**Table of minimum optical phonon frequency and minimum direct gap, crystals of space group P3m1**

The table lists minimum optical phonon frequency and minimum direct gap for 11 crystals of space group P3m1. All values were calculated with PBE+D3(BJ) in VASP.

| crystal | min. optical phonon at Γ (cm⁻¹) | minimum direct gap (eV) |
|---|---|---|
| LaInTe3 | 24 | 0.70 |
| SiPbN2 | 120 | 1.26 |
| Sc2Te2ICl | 25 | 1.35 |
| NaInCl4 | 49 | 0.52 |
| ZnSiN2 | 162 | 0.73 |
| GaAlP2 | 86 | 1.67 |
| GaInN2 | 103 | 0.28 |
| SnPbP2 | 33 | 0.76 |
| ZrTiS4 | 20 | 0.41 |
| Zn3Te2Se | 36 | 0.64 |
| Sb2Te2ICl | 23 | 0.61 |

- The minimum direct gap is largest for GaAlP2 (1.67 eV) and smallest for GaInN2 (0.28 eV).
- No clear link between the minimum optical phonon frequency and the minimum direct gap appears here.
- 3 crystals contain indium. Their mean minimum direct gap is 0.50 eV. For the others it is 0.93 eV.